Table of distance to the site's neighbours, change in volume per atom, substitution energy and maximum gap near the Fermi level for silicon-doped crystals

Listed here are distance to the site's neighbours, change in volume per atom, substitution energy and maximum gap near the Fermi level for 10 silicon-doped crystals. The values were obtained from calculations with rVV10 in the unnamed plane-wave code.

```json
[
  {"crystal": "BN", "crystal structure": "P-6m2", "defect": "Si-doped, cell of 48 atoms", "mean distance to neighbours (Å)": 1.920, "change in volume (%)": 10.512, "substitution energy (eV)": 8.2, "max. gap near the Fermi level (eV)": 1.85},
  {"crystal": "AgNO2", "crystal structure": "Imm2", "defect": "Si-doped, cell of 32 atoms", "mean distance to neighbours (Å)": 1.614, "change in volume (%)": 3.037, "substitution energy (eV)": -2.9, "max. gap near the Fermi level (eV)": 1.12},
  {"crystal": "PdN2O6", "crystal structure": "P2_1/c", "defect": "Si-doped, cell of 36 atoms", "mean distance to neighbours (Å)": 1.584, "change in volume (%)": 2.768, "substitution energy (eV)": -4.5, "max. gap near the Fermi level (eV)": 0.61},
  {"crystal": "Bi4Se3S3", "crystal structure": "Pm", "defect": "Si-doped, cell of 40 atoms", "mean distance to neighbours (Å)": 2.866, "change in volume (%)": 1.087, "substitution energy (eV)": 1.0, "max. gap near the Fermi level (eV)": 0.95},
  {"crystal": "GeSe", "crystal structure": "Pnma", "defect": "Si-doped, cell of 32 atoms", "mean distance to neighbours (Å)": 2.514, "change in volume (%)": -0.423, "substitution energy (eV)": 0.6, "max. gap near the Fermi level (eV)": 0.84},
  {"crystal": "TiPBr", "crystal structure": "P3m1", "defect": "Si-doped, cell of 27 atoms", "mean distance to neighbours (Å)": 2.553, "change in volume (%)": -0.542, "substitution energy (eV)": 2.3, "max. gap near the Fermi level (eV)": 0.72},
  {"crystal": "PdGeS3", "crystal structure": "C2/m", "defect": "Si-doped, cell of 30 atoms", "mean distance to neighbours (Å)": 2.169, "change in volume (%)": -0.636, "substitution energy (eV)": -0.9, "max. gap near the Fermi level (eV)": 1.01},
  {"crystal": "GeS2", "crystal structure": "P4_2/nmc", "defect": "Si-doped, cell of 24 atoms", "mean distance to neighbours (Å)": 2.181, "change in volume (%)": -0.785, "substitution energy (eV)": -0.9, "max. gap near the Fermi level (eV)": 0.79},
  {"crystal": "Al2SbP", "crystal structure": "P-4m2", "defect": "Si-doped, cell of 32 atoms", "mean distance to neighbours (Å)": 2.440, "change in volume (%)": -1.642, "substitution energy (eV)": 0.9, "max. gap near the Fermi level (eV)": 0.53},
  {"crystal": "GeBi2Te4", "crystal structure": "R-3m", "defect": "Si-doped, cell of 28 atoms", "mean distance to neighbours (Å)": 3.081, "change in volume (%)": -2.054, "substitution energy (eV)": 1.2, "max. gap near the Fermi level (eV)": 0.37}
]
```

The maximum gap near the Fermi level is largest for Si-doped BN and smallest for Si-doped GeBi2Te4, with values of 1.85 eV and 0.37 eV respectively. Where the maximum gap near the Fermi level is larger, the change in volume per atom is usually larger too.

One exception is given by Si-doped PdGeS3 and Si-doped PdN2O6, with values of maximum gap near the Fermi level of 1.01 eV and 0.61 eV and values of change in volume per atom of -0.636 % and 2.768 %. Here the crystal with the larger maximum gap near the Fermi level, Si-doped PdGeS3, has the smaller change in volume per atom. A mean maximum gap near the Fermi level of 1.19 eV is found for the 3 crystals that contain nitrogen. For the others, the mean is 0.74 eV. All defects are taken as neutral. Their energies refer to atoms exchanged with the pure elements.